Below are SevenNet-l3i5 values of change in volume per atom and substitution energy for 7 arsenic-doped crystals that contain selenium, all calculated with SevenNet 0.13.0.

```
crystal     crystal structure                                                              defect  change in volume (%)  substitution energy (eV)
CuAg2PSe4                 I-4                                          As-doped, cell of 40 atoms                  0.86                       0.2
Li2Se            antifluorite                                          As-doped, cell of 48 atoms                  0.61                       2.2
NaInSe2                  R-3m                                          As-doped, cell of 28 atoms                  0.53                       1.5
BeSe                 wurtzite  As-doped, −3% biaxial strain in the (0001) plane, cell of 36 atoms                  0.21                       1.6
Cd2HgSe3                I-4m2                                          As-doped, cell of 30 atoms                  0.15                       1.5
CdHgTeSe                  R3m                                          As-doped, cell of 28 atoms                 −0.34                       1.0
In5AgSe4S4              P-42m                                          As-doped, cell of 28 atoms                 −1.06                       1.2
```

The values of change in volume per atom scatter without a clear dependence on substitution energy. The change in volume per atom is largest for As-doped CuAg2PSe4, at 0.86 %, and smallest for As-doped In5AgSe4S4, at −1.06 %.

Only neutral defects are considered, and the pure elements serve as the reservoir for exchanged atoms.